Crystals that contain oxygen: computed band gaps

For 8 crystals that contain oxygen, band gaps were calculated with TPSSh in VASP 6.6.1. The table sums up what came out. The geometries were taken as relaxed with r2SCAN, a different method from the one used for these results. Keep in mind that the mean atomic mass is taken from the formula rather than calculated.

```
crystal          band gap (eV)  mean atomic mass (u)
TiSnO4 (I4_1md)           2.82                  38.4
GeO2 (rutile)             3.03                  34.9
ZrTiO4 (I4_1md)           3.35                  33.8
HfTiO4 (I4_1md)           3.38                  48.4
ScBO3 (R-3c)              5.58                  20.8
SrHfO3 (R-3)              5.70                  62.8
LuScB2O6 (R-3)            5.85                  33.8
LuBO3 (R-3c)              6.23                  46.8
```

- LuBO3 comes out on top for band gap with 6.23 eV, while TiSnO4 sits at the bottom with 2.82 eV.
- We could not find any clear link between band gap and mean atomic mass in these results.
- The 3 crystals that contain boron have a mean band gap of 5.89 eV, against 3.66 eV for the rest.